Table of calculated densities of states near the Fermi level for crystals of space group P4/nmm

Calculations with PBE in Quantum ESPRESSO 7.5 were carried out for 16 crystals of space group P4/nmm. The table gives the resulting densities of states near the Fermi level. The geometries were taken from an earlier relaxation carried out with PBEsol. The mean atomic mass is obtained from the composition and does not depend on the calculations.

| crystal | mean atomic mass (u) | DOS within 0.2 eV of the Fermi level (states/eV per atom) |
|---|---|---|
| MgCuBi | 99 | 0.198 |
| CaMnBi2 | 128 | 0.320 |
| NaAlGa | 40 | 0.381 |
| YTiSi | 55 | 1.056 |
| TaSiGe | 94 | 0.271 |
| BaGa2 | 92 | 0.286 |
| ZrAuPb2 | 176 | 0.582 |
| AlNi | 43 | 0.580 |
| CuW | 124 | 0.526 |
| ZrCuPb2 | 142 | 0.526 |
| MnCdBi2 | 146 | 0.623 |
| ZnGeO2 | 43 | 0.145 |
| WSiGe | 95 | 0.166 |
| MgAuBi | 143 | 0.246 |
| YFeSi | 58 | 0.879 |
| CaTi2Pb2 | 110 | 1.667 |

No clear relation between the density of states near the Fermi level and the mean atomic mass can be seen in this table. ZrAuPb2 and AlNi differ little in density of states near the Fermi level, with 0.582 states/eV per atom and 0.580 states/eV per atom respectively, but considerably in mean atomic mass, with 176 u and 43 u.